# Antimony vacancies: outward shift of the neighbours, defect formation energy and maximum shift of a host atom

This table covers 9 antimony vacancies. Their outward shift of the neighbours, defect formation energy and maximum shift of a host atom were calculated with PET-OMat-S+D3(BJ) using UPET.

```json
[
  {"crystal": "GaInSb2", "crystal structure": "P-4m2", "defect": "Sb vacancy (next to 4 In), cell of 23 atoms", "mean outward shift of neighbours (Å)": -0.30, "defect formation energy (eV)": 1.70, "max. shift of a host atom (Å)": 1.38},
  {"crystal": "Sb6Te8Se", "crystal structure": "Cm", "defect": "Sb vacancy (site 1 of 6), cell of 29 atoms", "mean outward shift of neighbours (Å)": -0.04, "defect formation energy (eV)": 1.26, "max. shift of a host atom (Å)": 0.20},
  {"crystal": "BiSb3Te3Se3", "crystal structure": "R3m", "defect": "Sb vacancy (site 3 of 3), cell of 29 atoms", "mean outward shift of neighbours (Å)": 0.07, "defect formation energy (eV)": 1.62, "max. shift of a host atom (Å)": 0.19},
  {"crystal": "BiSbTe3", "crystal structure": "R3m", "defect": "Sb vacancy, cell of 34 atoms", "mean outward shift of neighbours (Å)": -0.03, "defect formation energy (eV)": 1.34, "max. shift of a host atom (Å)": 0.13},
  {"crystal": "Sb6Te7Se2", "crystal structure": "C2/m", "defect": "Sb vacancy (site 2 of 2), cell of 29 atoms", "mean outward shift of neighbours (Å)": -0.01, "defect formation energy (eV)": 1.33, "max. shift of a host atom (Å)": 0.17},
  {"crystal": "BiSbS3", "crystal structure": "P2_1/m", "defect": "Sb vacancy, cell of 29 atoms", "mean outward shift of neighbours (Å)": 0.08, "defect formation energy (eV)": 2.60, "max. shift of a host atom (Å)": 0.26},
  {"crystal": "Cd2Sb2Te5", "crystal structure": "P-3m1", "defect": "Sb vacancy, cell of 35 atoms", "mean outward shift of neighbours (Å)": -0.08, "defect formation energy (eV)": 1.56, "max. shift of a host atom (Å)": 0.45},
  {"crystal": "Al3In2Sb5", "crystal structure": "R3m", "defect": "Sb vacancy (site 3 of 5), cell of 29 atoms", "mean outward shift of neighbours (Å)": -0.36, "defect formation energy (eV)": 2.86, "max. shift of a host atom (Å)": 1.43},
  {"crystal": "BSbO4", "crystal structure": "I-4", "defect": "Sb vacancy, cell of 23 atoms", "mean outward shift of neighbours (Å)": 0.40, "defect formation energy (eV)": 10.53, "max. shift of a host atom (Å)": 0.70}
]
```

The Sb vacancy in Al3In2Sb5 shows the largest maximum shift of a host atom in the table (1.43 Å), while the Sb vacancy in BiSbTe3 shows the smallest (0.13 Å). The defect formation energy and the maximum shift of a host atom mostly rise together in this table. The Sb vacancy in BiSbTe3 runs against this tendency: its defect formation energy of 1.34 eV is higher than that of the Sb vacancy in Sb6Te8Se (1.26 eV), yet its maximum shift of a host atom, 0.13 Å, is smaller than the 0.20 Å of the Sb vacancy in Sb6Te8Se. The 5 crystals that contain tellurium have a mean maximum shift of a host atom of 0.23 Å. The others average 0.94 Å.